This table covers 9 crystals with the antifluorite structure. Their volume per atom, formation energy and density were calculated in UPET 0.3.1 at the PET-MAD-S 1.6 level. The mean atomic mass column is taken from the formulas rather than computed.

| crystal | volume per atom (Å³) | formation energy (eV/atom) | mean atomic mass (u) | density (g/cm³) |
|---|---|---|---|---|
| Mg2Sn | 25.6 | -0.272 | 55.8 | 3.6 |
| Ca2C | 20.3 | 0.209 | 30.7 | 2.5 |
| Mg2Si | 21.1 | -0.207 | 25.6 | 2.0 |
| Mg2Cd | 25.4 | 0.056 | 53.7 | 3.5 |
| Mg2Ge | 21.5 | -0.357 | 40.4 | 3.1 |
| In2Sn | 31.0 | 0.080 | 116.1 | 6.2 |
| In2Ge | 26.5 | 0.126 | 100.8 | 6.3 |
| Sn2C | 20.2 | 1.494 | 83.1 | 6.8 |
| Mg2Pb | 26.7 | -0.171 | 85.3 | 5.3 |

In this set, the volume per atom is largest for In2Sn (31.0 Å³) and smallest for Sn2C (20.2 Å³). Crystals with a larger volume per atom tend to have a higher mean atomic mass as well.

Mg2Ge runs against this trend: its volume per atom is larger than that of Sn2C (21.5 Å³ against 20.2 Å³), yet its mean atomic mass, at 40.4 u, is lower than the 83.1 u of Sn2C. The volume per atom of Ca2C is 20.3 Å³ and that of Sn2C is 20.2 Å³, nearly equal, but the mean atomic masses differ clearly, 30.7 u versus 83.1 u. In the series Mg2Si 21.1 Å³, Mg2Ge 21.5 Å³, Mg2Sn 25.6 Å³, Mg2Pb 26.7 Å³, each step down the group brings a rise in volume per atom.